Computed Fermi velocities: crystals that contain aluminium

In the table, 9 crystals that contain aluminium are given with their Fermi velocities, which were obtained from TPSS calculations in VASP. All structures had been relaxed beforehand, with r2SCAN. The mean atomic mass is derived from the formula of each crystal rather than calculated.

```
crystal           mean Fermi velocity (×10⁵ m/s)  mean atomic mass (u)
NbAlN2 (P3m1)                                3.1                  37.0
TiAl (P4/mmm)                                3.8                  37.4
AlMoN2 (P3m1)                                2.3                  37.7
TiAl2Ag (P3m1)                               2.4                  52.4
AlWN2 (P3m1)                                 2.4                  59.7
Zr2TiAl (P4/mmm)                             3.2                  64.3
TiAlRu2 (P4/mmm)                             3.9                  69.2
AlInAs2 (P-6m2)                              4.0                  72.9
InAlSb2 (Amm2)                               7.2                  96.3
```

In general, the mean atomic mass is higher where the Fermi velocity is higher. This does not hold for every pair. TiAl has a higher Fermi velocity than AlWN2 (3.8 ×10⁵ m/s against 2.4 ×10⁵ m/s), but a lower mean atomic mass (37.4 u against 59.7 u). A further exception is seen for NbAlN2 and AlMoN2, where NbAlN2 has the higher Fermi velocity (3.1 ×10⁵ m/s vs. 2.3 ×10⁵ m/s) while its mean atomic mass, 37.0 u, is lower than that of AlMoN2, 37.7 u. The 3 crystals that contain nitrogen have a mean Fermi velocity of 2.6 ×10⁵ m/s, the others one of 4.1 ×10⁵ m/s. For InAlSb2, a Fermi velocity of 7.2 ×10⁵ m/s is calculated, which is the highest in the table. The lowest Fermi velocity is that of AlMoN2, 2.3 ×10⁵ m/s.